What follows is a set of 14 films that contain cadmium, with the ionisation energy, minimum direct gap and electron affinity of each worked out by calculation with PBEsol in GPAW 26.7.0.

| crystal | crystal structure | film | ionisation energy (eV) | minimum direct gap (eV) | electron affinity (eV) |
|---|---|---|---|---|---|
| Mg2ZnCdO4(001) | – | 12 Å, Cd at the surface | 4.5 | 0.652 | 4.033 |
| Cd2SbAs(010) | – | 8 Å, Sb at the surface | 4.4 | 0.754 | 3.944 |
| InCdAgSe3(010) | Cm | 10.7 Å | 5.5 | 0.902 | 4.570 |
| Cd2TeSe(11-20) | R3m | 6.7 Å | 5.4 | 1.427 | 3.985 |
| CdHgSeS(11-20) | – | 8 Å, Se at the surface | 5.7 | 1.328 | 4.412 |
| MgCdTe2(11-20) | R3m | 9.2 Å | 5.6 | 1.918 | 3.673 |
| Mg2Cd3Te3Se2(010) | Cm | 6.7 Å | 5.5 | 1.840 | 3.680 |
| CdCu2GeSe4(100) | I-42m | 5.7 Å | 5.2 | 0.789 | 4.460 |
| CdHg2Se3(11-20) | P3m1 | 6.5 Å | 5.4 | 0.918 | 4.467 |
| Cd2SeS(11-20) | R-3m | 3.9 Å | 5.3 | 0.942 | 4.351 |
| CdCN2(110) | I-42d | 13.8 Å | 6.0 | 2.619 | 3.856 |
| Be2CdHgS4(11-20) | P3m1 | 9.3 Å | 5.6 | 1.596 | 4.025 |
| Cd4Te2SeS(010) | Cm | 4.4 Å | 5.6 | 1.984 | 3.623 |
| Cd2PI(11-20) | P3m1 | 8.7 Å | 5.3 | 1.357 | 3.941 |

No crystal in the table has a minimum direct gap above that of CdCN2(110), which comes to 2.619 eV, and none falls below that of Mg2ZnCdO4(001), at 0.652 eV. On the whole, crystals with a higher ionisation energy also have a larger minimum direct gap, though the rule is not strict. The comparison of InCdAgSe3(010) with Cd2PI(11-20) goes against the trend. With 5.5 eV to 5.3 eV, InCdAgSe3(010) has the higher ionisation energy, but with 0.902 eV to 1.357 eV, its minimum direct gap is the smaller of the two. A mean minimum direct gap of 1.792 eV for the 4 crystals that contain tellurium compares with 1.186 eV for all the others.